A table of effective electron mass and band gap for crystals that contain oxygen

Below are the effective electron mass and band gap of 9 crystals that contain oxygen. They come from revPBE+D3(BJ) calculations in SIESTA. revPBE+D3(BJ) band gaps are usually lower than experimental ones.

```
crystal,structure,electron mass (mₑ),band gap (eV)
SnO2,rutile,0.136,0.32
Mg2ZnO3,P-3m1,0.310,3.27
MgO,rock salt,0.346,4.77
Cs2O,R-3m,0.361,1.16
ZnPb3O4,P4mm,0.378,1.35
Li2PNO2,Cmc2_1,0.572,6.04
MgSnO2,P2_1/m,0.622,1.62
Na2CO3,C2/m,0.644,4.40
ZnAu2O4,I4_1/amd,1.106,0.64
```

The band gap ranges from 0.32 eV for SnO2 to 6.04 eV for Li2PNO2. No clear trend connects the band gap with the effective electron mass in this set.